Using the unnamed code with HSE06, I calculated the surface energy, ionisation energy, minimum direct gap and electron affinity of 8 films with (100) faces, and these are the values.

```
crystal          crystal structure    film  surface energy (J/m²)  ionisation energy (eV)  minimum direct gap (eV)  electron affinity (eV)
Zn2GeSnAs4(100)                I-4   5.7 Å                   0.75                   5.160                      0.5                   4.691
CdHgS2(100)                 Pna2_1   7.2 Å                   0.25                   6.297                      2.0                   4.285
Al2CuAgTe4(100)              I-42m   6.1 Å                   0.70                   5.642                      1.5                   4.198
AgSbS(100)                    Pnma   6.2 Å                   0.20                   5.173                      1.4                   4.195
Cd2SiSnP4(100)                 I-4   8.6 Å                   0.87                   5.365                      1.5                   3.917
TeO2(100)               P2_12_12_1  10.7 Å                   0.55                   7.409                      4.1                   3.460
Cd4HgTe4Se(100)               Imm2   4.5 Å                   0.17                   5.870                      2.5                   3.322
ZnP2(100)                   Pna2_1  18.4 Å                   0.53                   5.380                      2.4                   3.239
```

Most crystals with a higher ionisation energy also have a larger minimum direct gap. One exception is CdHgS2(100): its ionisation energy is higher than that of Cd4HgTe4Se(100) (6.297 eV against 5.870 eV), yet its minimum direct gap is smaller (2.0 eV against 2.5 eV). Split by whether they contain tellurium, the crystals give mean minimum direct gaps of 2.7 eV (the 3 that do) and 1.6 eV (the rest).